**Values of shear modulus and product of resistivity and mean free path calculated for crystals that contain strontium**

Calculated values of shear modulus and product of resistivity and mean free path for 6 crystals that contain strontium are collected in the table. All calculations used PBEsol and were run in VASP 6.6.1.

| crystal | shear modulus (GPa) | resistivity × mean free path (×10⁻¹⁶ Ω m²) |
|---|---|---|
| SrIr2 (cubic Laves) | 59 | 13.38 |
| SrGa2H2 (P-3m1) | 47 | 102.83 |
| SrCu2Ge2 (I4/mmm) | 45 | 12.65 |
| SrZnCuGe2 (I-4m2) | 44 | 18.41 |
| SrCuPdGe2 (I-4m2) | 36 | 11.88 |
| SrMg2InGe (I4mm) | 32 | 22.86 |

Ranked by product of resistivity and mean free path, the crystals show no orderly sequence in shear modulus. SrIr2 has the highest shear modulus in the table, at 59 GPa, and SrMg2InGe the lowest, at 32 GPa.